**Calculated volume per atom and band gap for crystals of four elements**

For 13 crystals of four elements, the volume per atom and band gap were calculated with r2SCAN0 using VASP, and the results are collected below. The column for the mean atomic mass is taken from the formula rather than from the calculations.

```
crystal,volume per atom (Å³),band gap (eV),mean atomic mass (u)
Ba2ZrSnO6 (Fm-3m),14.21,7.2,58.1
TlCu2BSe4 (I-4),20.83,1.9,82.3
HfBeAg2S4 (I-42m),21.16,3.9,66.4
ZnSiSbP (I2_12_12_1),22.68,1.9,61.5
Li2HgSiSe4 (I-42m),23.58,3.1,69.8
AlInAsP (P3m1),23.81,2.6,61.9
ZnSiSbAs (I2_12_12_1),24.07,1.9,72.5
Au2HgSiSe4 (I-42m),24.96,0.9,117.3
InCdPS (R3m),25.23,2.5,72.6
InCdAsS (R3m),26.58,1.9,83.6
AlInSbAs (P3m1),28.30,1.5,84.6
InCdSbS (R3m),29.91,1.2,95.3
MgBeHg2Te4 (P3m1),31.23,1.9,118.1
```

The largest band gap belongs to Ba2ZrSnO6, and the smallest to Au2HgSiSe4. In general, where the band gap is larger, the mean atomic mass is lower, with some exceptions.

Li2HgSiSe4 and ZnSiSbP go against this: Li2HgSiSe4 has a band gap of 3.1 eV and ZnSiSbP one of 1.9 eV, but the mean atomic mass is 69.8 u for Li2HgSiSe4 and 61.5 u for ZnSiSbP, so that of Li2HgSiSe4 is higher. In the series InCdPS 2.5 eV, InCdAsS 1.9 eV, InCdSbS 1.2 eV, only one element changes, moving down its group, and the band gap goes down at every step.